Table of minimum direct gap and effective electron mass for crystals of four elements

The table lists minimum direct gap and effective electron mass for 7 crystals of four elements, calculated with TPSS in Quantum ESPRESSO. Structural relaxation was done beforehand, with r2SCAN. The column for mean atomic mass is taken from the formula, not from the calculations.

```
crystal,structure,minimum direct gap (eV),electron mass (mₑ),mean atomic mass (u)
ZnCd2HgS4,P3m1,0.814,0.11,77
Ba2MgB2O6,R-3m,5.096,0.49,38
SrHfAl2O6,P4/mmm,2.945,0.56,42
SrZrAl2O6,P4/mmm,2.478,0.60,33
Ba2HfTiO6,P4/mmm,2.645,0.66,60
TaNbV2O10,Pm,1.488,0.77,38
SrTiAl2O6,P4/mmm,0.990,0.89,29
```

Knowing the minimum direct gap of a crystal in this table tells little about its effective electron mass.